### Band gap and mean nearest-neighbour distance of crystals that contain scandium from calculation

The table below collects the calculated band gap and mean nearest-neighbour distance of 10 crystals that contain scandium, obtained with SCAN in VASP. Unlike the other columns, the mean atomic mass comes from the formula, not from the calculations.

```
crystal,structure,mean atomic mass (u),band gap (eV),mean nearest-neighbour distance (Å)
ScPt3,Cu3Au type,157.55,0.000,2.7804
ScHf5FeSb2,Amm2,137.42,0.000,2.7256
Sc2GeS,R-3m,48.65,0.000,2.6824
Sc3AlC,Pm-3m,34.77,0.000,2.4379
YScAl2N4,P4/mmm,30.48,0.840,2.1392
Sc2O3,R3m,27.58,3.402,2.0530
ScAuO2,R-3m,68.48,2.033,2.0497
LaMgScO4,I4mm,38.88,3.216,1.9782
ScAlN2,P-4m2,24.99,2.458,1.9663
ScAl3N4,Cm,22.74,4.270,1.9072
```

On average, the band gap is 2.884 eV for the 3 crystals that contain oxygen, against 1.081 eV for the rest. Where the mean nearest-neighbour distance is larger, the band gap is usually smaller. An exception appears with Sc2O3 and ScAlN2. Although Sc2O3 has the larger mean nearest-neighbour distance (2.0530 Å against 1.9663 Å), its band gap of 3.402 eV is larger than the 2.458 eV of ScAlN2.